For 6 crystals that contain silicon, the table gives the minimum direct gaps as calculated with PBE in VASP. All structures used here had first been relaxed with PBEsol. The mean atomic mass requires no calculation of the crystal. It follows from the formula alone.

```
crystal         minimum direct gap (eV)  mean atomic mass (u)
Si3N4 (I-43d)                       4.3                 20.04
SiGeO4 (P-3m1)                      3.8                 27.45
SiC5N8 (I-4)                        3.2                 14.30
Si3SnO8 (P3m1)                      3.2                 27.58
Ru2SiGe (P2_1)                      0.3                 75.71
Si5Sn7 (C2)                         0.3                 80.95
```

A higher mean atomic mass is, for the most part, accompanied by a smaller minimum direct gap. Compare SiGeO4 and SiC5N8: the first has the higher mean atomic mass, 27.45 u against 14.30 u, but its minimum direct gap is larger, 3.8 eV against 3.2 eV.